**Point defects in crystals that contain silicon: maximum gap near the Fermi level and maximum atomic spin moment**

The maximum gap near the Fermi level and maximum atomic spin moment given here for 12 point defects in crystals that contain silicon are computed values. They come from WC calculations carried out with GPAW. Before these calculations, all structures had been relaxed with PBEsol.

<table>
<tr><th>crystal</th><th>crystal structure</th><th>defect</th><th>max. gap near the Fermi level (eV)</th><th>max. spin moment of an atom (μB)</th></tr>
<tr><td>SiGeO4</td><td>C222_1</td><td>Ga-doped, cell of 24 atoms</td><td>4.28</td><td>0.10</td></tr>
<tr><td>SiO2</td><td>P3_221</td><td>16.7% N</td><td>4.26</td><td>0.29</td></tr>
<tr><td>MgSiN2</td><td>I-42d</td><td>25% Al</td><td>3.30</td><td>0.08</td></tr>
<tr><td>Si2N2O</td><td>Cmc2_1</td><td>S-doped, cell of 30 atoms</td><td>2.75</td><td>0.25</td></tr>
<tr><td>Li2BeSiO4</td><td>C222_1</td><td>12.5% F</td><td>2.73</td><td>0.27</td></tr>
<tr><td>ZnSiO3</td><td>Ibam</td><td>25% In</td><td>2.46</td><td>0.15</td></tr>
<tr><td>Si3N4</td><td>I-43d</td><td>N vacancy, cell of 27 atoms</td><td>1.87</td><td>0.10</td></tr>
<tr><td>Si3Ge3N8</td><td>R3</td><td>O-doped, cell of 28 atoms</td><td>1.51</td><td>0.19</td></tr>
<tr><td>Ti3SiO8</td><td>P-4m2</td><td>As-doped, cell of 24 atoms</td><td>1.26</td><td>0.29</td></tr>
<tr><td>Si2GeN4</td><td>Cc</td><td>N vacancy (site 4 of 4), cell of 27 atoms</td><td>1.23</td><td>0.20</td></tr>
<tr><td>TiSiC2</td><td>P3m1</td><td>P-doped, cell of 36 atoms</td><td>0.62</td><td>0.11</td></tr>
<tr><td>Si5SnC6</td><td>P3m1</td><td>Si vacancy (site 3 of 5), cell of 47 atoms</td><td>0.54</td><td>0.06</td></tr>
</table>

The data give no sign of a systematic connection between maximum gap near the Fermi level and maximum atomic spin moment. Of all crystals listed, Ga-doped SiGeO4 has the largest maximum gap near the Fermi level (4.28 eV). The Si vacancy in Si5SnC6 has the smallest maximum gap near the Fermi level (0.54 eV).